Calculations with r2SCAN in VASP gave the formation energy, effective hole mass and volume per atom of 9 crystals of three elements, which are collected in this table.

| crystal | structure | formation energy (eV/atom) | hole mass (mₑ) | volume per atom (Å³) |
|---|---|---|---|---|
| LuScO3 | R3 | −3.85 | 1.4 | 12.693 |
| Y3NbO7 | Cmcm | −3.69 | 2.0 | 13.052 |
| GaBiO3 | Cm | −1.70 | 1.0 | 13.071 |
| ScAgSe2 | P2_12_12_1 | −1.27 | 0.6 | 22.377 |
| Al5Sb2P3 | R3m | −0.46 | 0.3 | 23.844 |
| SrCa2S3 | P-3m1 | −2.45 | 0.5 | 24.635 |
| BaAsH | R3m | −0.91 | 0.3 | 26.351 |
| Li2As2C | I4/mmm | 0.10 | 0.3 | 27.001 |
| KTcS4 | I4_1/a | −0.59 | 1.4 | 28.905 |

In most cases, a higher formation energy went with a larger volume per atom. ScAgSe2 and SrCa2S3 went against this. With a formation energy of −1.27 eV/atom, ScAgSe2 exceeded SrCa2S3, at −2.45 eV/atom, yet the volume per atom of ScAgSe2 was 22.377 Å³ and thus smaller than the 24.635 Å³ of SrCa2S3.

The values for Al5Sb2P3 and BaAsH did not follow the tendency either. The formation energy was −0.46 eV/atom for Al5Sb2P3 and −0.91 eV/atom for BaAsH, so it was higher for Al5Sb2P3, and yet the volume per atom of Al5Sb2P3, at 23.844 Å³, was smaller than the 26.351 Å³ of BaAsH. Splitting the table into the 3 crystals that contain oxygen and the rest gave mean volumes per atom of 12.939 Å³ and 25.519 Å³. The volume per atom ranged from 12.693 Å³ for LuScO3 to 28.905 Å³ for KTcS4.